## Crystals of space group P-42m that contain carbon: lattice parameter a and density

Calculated values of lattice parameter a and density are given for 7 crystals of space group P-42m that contain carbon. All calculations were carried out in VASP 6.6.1 at the PBEsol level.

| crystal | a (Å) | density (g/cm³) |
|---|---|---|
| Si5Sn2C | 5.3442 | 4.0 |
| Si2Ge5C | 5.3434 | 4.7 |
| Si14GeC | 5.3150 | 2.7 |
| Si5Ge2C | 5.2043 | 3.5 |
| SiGe5C2 | 5.0527 | 5.2 |
| Si5GeC2 | 4.8285 | 3.3 |
| Si5SnC2 | 4.4093 | 3.8 |

From these values, no systematic dependence of the lattice parameter a on the density can be identified. Among the listed crystals, the lattice parameter a of Si5Sn2C is largest and that of Si5SnC2 is smallest, with 5.3442 Å and 4.4093 Å respectively.